The table below collects the formation energies for 10 crystals that contain niobium, computed with PBE in VASP 6.6.1. The mean atomic mass column isn't a calculated result, since it simply follows from the formula.

```
crystal        structure  mean atomic mass (u)  formation energy (eV/atom)
TaNb2Ni9          P6_3mc                    75                      -0.216
Ta3Nb3C5N             C2                    75                      -0.332
HfTaNb2Si4          Pmm2                    82                      -0.339
Nb3VCN3             Pmm2                    48                      -0.894
ZrTa2Nb2N5           R3m                    71                      -1.098
TiNbN2             P-3m1                    42                      -1.228
ZrHfNbN3          P2_1/m                    67                      -1.531
NbMoO5              I4mm                    38                      -2.210
HfNbSi2O8          I-4m2                    38                      -2.846
Ba4TaNbAl2O12     I4/mmm                    53                      -2.908
```

If we look down the formation energy column, TaNb2Ni9 has the highest formation energy, -0.216 eV/atom, while Ba4TaNbAl2O12 has the lowest formation energy, -2.908 eV/atom. Broadly, crystals with a higher mean atomic mass also have a higher formation energy, though not every pair follows this. One exception is ZrHfNbN3 against Nb3VCN3: ZrHfNbN3 has the higher mean atomic mass (67 u against 48 u), yet its formation energy is lower, -1.531 eV/atom against -0.894 eV/atom. Split the table into the 3 crystals that contain oxygen and the others, and the mean formation energy is -2.655 eV/atom for the first group and -0.805 eV/atom for the second.

Whether all of these crystals can be made is not something these calculations show, and some are known only on paper.